For 17 point defects in crystals that contain chlorine, we calculated the maximum atomic spin moment and gap between filled and empty levels with HSE06@PBE, using GPAW. The results are given below. Prior to these calculations, the structures were relaxed with r2SCAN.

| crystal | crystal structure | defect | max. spin moment of an atom (μB) | gap between filled and empty levels (eV) |
|---|---|---|---|---|
| NaCl | rock salt | Cl vacancy, cell of 31 atoms | 0.015 | 0.862 |
| BaCl2 | Pnma | Cl vacancy (3-fold site), cell of 23 atoms | 0.019 | 0.888 |
| CsSrCl3 | Cmcm | Cl vacancy (5-fold site), cell of 29 atoms | 0.030 | 0.890 |
| Ba2TlPCl2 | P-6m2 | Tl-on-Ba antisite, cell of 24 atoms | 0.059 | 0.517 |
| GaTeCl | – | Sn-doped, sheet, cell of 36 atoms | 0.138 | 0.800 |
| Rb2SnCl6 | Fm-3m | Bi-doped, cell of 36 atoms | 0.140 | 0.754 |
| KClO3 | P2_1/m | Se-doped, cell of 40 atoms | 0.146 | 2.219 |
| AlCl3 | – | Al vacancy, sheet, cell of 31 atoms | 0.229 | 2.084 |
| YClO | P4/nmm | N-doped, cell of 24 atoms | 0.255 | 1.950 |
| Ca2Br3Cl | Pm | Bi-doped, cell of 24 atoms | 0.315 | 1.677 |
| Li3BrCl2 | Immm | Te-doped, cell of 30 atoms | 0.317 | 1.577 |
| CdCl2 | – | 14.3% Sb, sheet | 0.325 | 1.557 |
| KAuCl4 | P2_1/c | Au vacancy (site 2 of 2), cell of 23 atoms | 0.347 | 1.048 |
| KNaCl2 | P4/mmm | Te-doped, cell of 32 atoms | 0.360 | 1.414 |
| CsMgCl3 | P6_3/mmc | S-doped, cell of 30 atoms | 0.434 | 2.147 |
| SrClF | P4/nmm | 25% O | 0.445 | 2.620 |
| MgZn3Cl8 | P1 | S-doped, cell of 24 atoms | 0.460 | 2.320 |

Crystals with a larger gap between filled and empty levels tend to have a larger maximum atomic spin moment as well. Se-doped KClO3 departs from this trend. Its gap between filled and empty levels is larger than that of Te-doped KNaCl2 (2.219 eV against 1.414 eV), yet its maximum atomic spin moment is smaller (0.146 μB against 0.360 μB).